**The mean nearest-neighbour distance and minimum direct gap of crystals that contain iodine**

This table gives 13 crystals that contain iodine and their mean nearest-neighbour distance and minimum direct gap. All values come from revTPSS calculations run in VASP 6.6.1.

```
crystal     structure  mean nearest-neighbour distance (Å)  minimum direct gap (eV)
Cs2YAgI6        Fm-3m                                3.263                     2.94
Cs2SnI6         Fm-3m                                3.171                     0.42
CsRbPtI6        F-43m                                2.992                     0.71
CsPbI2Cl         Pmmm                                3.255                     2.57
BaSrIN            R3m                                2.915                     1.57
CsSnI2Cl         Pmmm                                3.207                     1.85
Cs2PtI6         Fm-3m                                3.001                     0.78
CsCdI2Cl         Pmmm                                3.058                     1.95
CuI       zinc blende                                2.595                     1.37
Cs2HfI6         Fm-3m                                3.144                     2.29
TlI              Cmcm                                3.368                     2.11
CsGeI2Cl         Pmmm                                3.060                     2.06
NaI         rock salt                                3.242                     3.98
```

Most crystals with a larger minimum direct gap also show a larger mean nearest-neighbour distance. BaSrIN and Cs2SnI6 are an exception. BaSrIN has the larger minimum direct gap (1.57 eV against 0.42 eV). Yet its mean nearest-neighbour distance is smaller, at 2.915 Å against 3.171 Å. NaI and TlI likewise depart from the pattern. Although NaI has a larger minimum direct gap (3.98 eV versus 2.11 eV), its mean nearest-neighbour distance is smaller (3.242 Å versus 3.368 Å). NaI has the largest minimum direct gap in the table (3.98 eV). The smallest belongs to Cs2SnI6 (0.42 eV).